The table lists the defect formation energy and density of states near the Fermi level of 18 point defects in crystals that contain cadmium. We calculate all values with r2SCAN in GPAW 26.7.0.

```
crystal,crystal structure,defect,defect formation energy (eV),DOS within 0.4 eV of the Fermi level (states/eV per atom)
Cd3Os4Si3,C2/m,"Cd-on-Os antisite (next to 5 Cd, 4 Os and 4 Si), cell of 30 atoms",-0.15,0.467
Li2CdAu,Heusler,"Au-on-Li antisite, cell of 32 atoms",0.14,0.267
MgCdAg2,Heusler,"Cd-on-Ag antisite, cell of 32 atoms",0.17,0.257
Zn5Cd,P-6m2,"Zn vacancy (site 2 of 3), cell of 23 atoms",0.20,0.250
Na2CdPb,F-43m,"Pb-on-Cd antisite, cell of 32 atoms",0.42,0.197
CaCd3,Cu3Au type,"Cd vacancy, cell of 31 atoms",0.49,0.487
CdSnAs2,R-3m,"Cd interstitial, cell of 29 atoms",0.72,0.403
Li2CdGe,Heusler,"Ge vacancy, cell of 31 atoms",0.72,0.278
Cd2SeS,R-3m,"H interstitial, cell of 29 atoms",0.89,0.073
CdAg,CsCl type,"Cd vacancy, cell of 31 atoms",0.90,0.278
Mg3CdCu8,P-4m2,"Cu vacancy (site 1 of 2), cell of 23 atoms",1.05,0.353
CdPd5As,P4/mmm,"Pd vacancy (12-fold site), cell of 27 atoms",1.29,0.340
Na5Cd2As3,I4/mmm,"Cd vacancy, cell of 29 atoms",1.80,0.423
CdSnTeSe,R3m,"Te vacancy, cell of 27 atoms",1.81,0.139
ScCd3,P6_3/mmc,"Cd interstitial, cell of 25 atoms",2.14,0.483
SrCd2Sb2,P-3m1,"Cd-on-Sb antisite, cell of 30 atoms",2.27,0.160
LiCdPtSn,F-43m,"Sn-on-Pt antisite, cell of 32 atoms",2.76,0.246
Ti2Cd,I4/mmm,"Ti vacancy, cell of 26 atoms",2.83,0.795
```

The Ti vacancy in Ti2Cd has the highest density of states near the Fermi level in the table (0.795 states/eV per atom), and the H interstitial in Cd2SeS has the lowest density of states near the Fermi level (0.073 states/eV per atom). The defect formation energy and the density of states near the Fermi level show no clear relation in this table.

All defects are neutral, and their energies refer to atoms exchanged with the pure elements.